Using SevenNet-l3i5 in SevenNet 0.13.0, we calculated the change in volume per atom and substitution energy of 7 zirconium-doped crystals, and the results are listed below.

<table>
<tr><th>crystal</th><th>crystal structure</th><th>defect</th><th>change in volume (%)</th><th>substitution energy (eV)</th></tr>
<tr><td>ZnS</td><td>wurtzite</td><td>Zr-doped, cell of 36 atoms</td><td>1.975</td><td>−0.4</td></tr>
<tr><td>Ta2Nb2C3</td><td>R3m</td><td>Zr-doped, cell of 28 atoms</td><td>1.337</td><td>−0.1</td></tr>
<tr><td>TiAl3</td><td>I4/mmm</td><td>Zr-doped, cell of 36 atoms</td><td>1.209</td><td>−0.1</td></tr>
<tr><td>Ta15W</td><td>Pm-3m</td><td>Zr-doped, cell of 32 atoms</td><td>0.524</td><td>0.4</td></tr>
<tr><td>HfB2</td><td>P6/mmm</td><td>Zr-doped, cell of 24 atoms</td><td>0.487</td><td>0.1</td></tr>
<tr><td>LaAlO3</td><td>R-3c</td><td>Zr-doped, cell of 40 atoms</td><td>−1.268</td><td>2.9</td></tr>
<tr><td>La2O3</td><td>Ia-3</td><td>Zr-doped, cell of 40 atoms</td><td>−1.828</td><td>0.6</td></tr>
</table>

A larger change in volume per atom mostly comes with a lower substitution energy in this table, though not in every case. Counterexample: Zr-doped Ta15W, change in volume per atom 0.524 %, substitution energy 0.4 eV, against Zr-doped HfB2, change in volume per atom 0.487 %, substitution energy 0.1 eV. The change in volume per atom is larger for Zr-doped Ta15W, the substitution energy higher. At the top end of the substitution energy range sits Zr-doped LaAlO3 with 2.9 eV, and at the bottom end sits Zr-doped ZnS with −0.4 eV.

Every defect is neutral. The energies count atoms as exchanged with the pure elements.